The table below lists the maximum atomic spin moment and volume per atom of 8 crystals that contain antimony, all calculated with PBE+U in VASP.

```
crystal     structure  max. spin moment of an atom (μB)  volume per atom (Å³)
LiMnSbO4       P4_322                              4.58                  12.2
Rb2V2Sb2O7      P-3m1                              1.83                  21.1
TiCoSbO6       P4_2nm                              3.10                  11.0
Fe3SbO4F3         R32                              3.75                  21.6
MnCuSbO4         Pnma                              4.63                  13.8
Eu5Si2Sb2        Cmce                              6.79                  32.4
YV2SbO6            R3                              2.63                  12.6
V2Ga2Sb2O9       Pbam                              1.86                  13.8
```

The largest maximum atomic spin moment belongs to Eu5Si2Sb2 (6.79 μB), the smallest to Rb2V2Sb2O7 (1.83 μB). Sorting by maximum atomic spin moment tells little about volume per atom. The two look unrelated in this set.